**Calculated band gap and lattice parameter a for crystals of space group I-42d**

We ran PW91 calculations in GPAW on 8 crystals of space group I-42d, and the table shows the resulting band gap and lattice parameter a.

| crystal | band gap (eV) | a (Å) |
|---|---|---|
| InCuTe2 | 0.0 | 6.278 |
| CuBS2 | 1.8 | 5.026 |
| CuInS2 | 0.0 | 5.575 |
| GaCuS2 | 0.6 | 5.387 |
| MgSiN2 | 3.5 | 4.624 |
| AlCuS2 | 1.6 | 5.340 |
| InCuSe2 | 0.0 | 5.865 |
| MgSnN2 | 1.0 | 4.865 |

The 3 crystals that contain indium have a mean band gap of 0.0 eV, while the others average 1.7 eV. Crystals with a larger lattice parameter a mostly have a smaller band gap, although the trend is not strict. CuBS2 and MgSnN2 break the pattern: CuBS2 has the larger lattice parameter a of the two (5.026 Å versus 4.865 Å), and still its band gap (1.8 eV) is larger than that of MgSnN2 (1.0 eV). With PW91, calculated band gaps tend to come out smaller than the measured values.